## Calculated lattice parameter c, mean nearest-neighbour distance and density of crystals of space group P4mm that contain nitrogen

The table below holds 6 crystals of space group P4mm that contain nitrogen. Its columns give the lattice parameter c, mean nearest-neighbour distance and density. The values come from calculations with PBEsol in CP2K. Mean atomic mass needs no calculation of the crystal. The formula fixes it.

```
crystal      mean atomic mass (u)  c (Å)  mean nearest-neighbour distance (Å)  density (g/cm³)
ScAl2GaN4                   28.08   8.39                                2.024              4.9
Zn2Ni3Pd3N2                 65.41   7.78                                2.070              9.0
Cd2Ni3Pd3N2                 74.82   7.94                                2.112              9.7
ZrRu2MoN2                   69.55   8.42                                2.067              9.2
TiRu2MoN2                   62.33   7.91                                2.003              8.8
HfRu2MoN2                   84.10   8.25                                2.060             11.3
```

The range of the lattice parameter c runs from 7.78 Å for Zn2Ni3Pd3N2 to 8.42 Å for ZrRu2MoN2. The lattice parameter c and the mean nearest-neighbour distance show no clear relation in this table. In TiRu2MoN2 7.91 Å, ZrRu2MoN2 8.42 Å, HfRu2MoN2 8.25 Å, one element moves down its group. The lattice parameter c rises at some steps and falls at others. The calculations treat all these crystals alike. They do not reveal whether each can be made. Some exist only on paper.